# Calculated shear modulus and formation energy for crystals of space group P-31m

The table below lists 14 crystals of space group P-31m with their shear modulus and formation energy. All values were calculated with PBEsol in the unnamed code.

| crystal | shear modulus (GPa) | formation energy (eV/atom) |
|---|---|---|
| ThZr2O6 | 69 | -3.5330 |
| CaRu2O6 | 43 | -1.5012 |
| SrBi2O6 | 36 | -1.4250 |
| MgSn2Br6 | 11 | -1.0869 |
| Zr6C5N | 140 | -0.9428 |
| Ta6CN2 | 146 | -0.9190 |
| Nb6CN2 | 128 | -0.9106 |
| Sc6O | 42 | -0.8750 |
| Cr2N | 157 | -0.5365 |
| MgNi5Te6 | 30 | -0.2236 |
| Ag2Pd7 | 56 | -0.0066 |
| Ni2Cu7 | 69 | 0.0037 |
| Ni2Rh7 | 144 | 0.0487 |
| Mn2FeC6N6 | 33 | 0.1887 |

The formation energy does not follow the shear modulus in any clear way in this set. The 4 crystals that contain oxygen have a mean formation energy of -1.8336 eV/atom, while the others average -0.4385 eV/atom. The formation energy is highest for Mn2FeC6N6 (0.1887 eV/atom) and lowest for ThZr2O6 (-3.5330 eV/atom).